Crystals that contain tellurium: bulk modulus, elastic constant C33 and elastic constant C13

Using GPAW 26.7.0 with PBE, we obtained the bulk modulus, elastic constant C33 and elastic constant C13 of 17 crystals that contain tellurium, listed in the table below.

```
crystal,structure,bulk modulus (GPa),C33 (GPa),C13 (GPa)
ZrSiTe,P4/nmm,39.57,21.2,21
Na2Li2TeSe,R3m,24.89,39.4,18
NaLiTe,P4/nmm,23.71,40.2,15
HgCdTe2,P-4m2,35.09,45.4,30
InTlTe2,I4/mcm,19.81,51.1,11
MgTe,wurtzite,34.32,55.9,23
Cd2HgTe3,P3m1,34.57,58.2,22
CdTe,wurtzite,35.66,63.5,23
ZnCd2Te3,P3m1,37.81,69.3,24
ZrMoTe8,P422,32.76,71.2,11
NbTe4,P4/mcc,31.90,80.0,10
AlInTe3,P6_3/mmc,42.70,88.3,24
ZnBeCdTe3,P3m1,43.43,91.1,26
BaZn2TeC,P3m1,50.80,110.6,32
SnPbTe2,P4/mmm,39.80,111.4,4
YTe,WC type,60.43,131.0,43
BeTe,wurtzite,56.84,132.5,21
```

The table shows a tendency for the bulk modulus to rise along with the elastic constant C33. NbTe4 and ZrSiTe go against this tendency. NbTe4 has the higher elastic constant C33 (80.0 GPa against 21.2 GPa), yet its bulk modulus, 31.90 GPa, is lower than that of ZrSiTe, 39.57 GPa.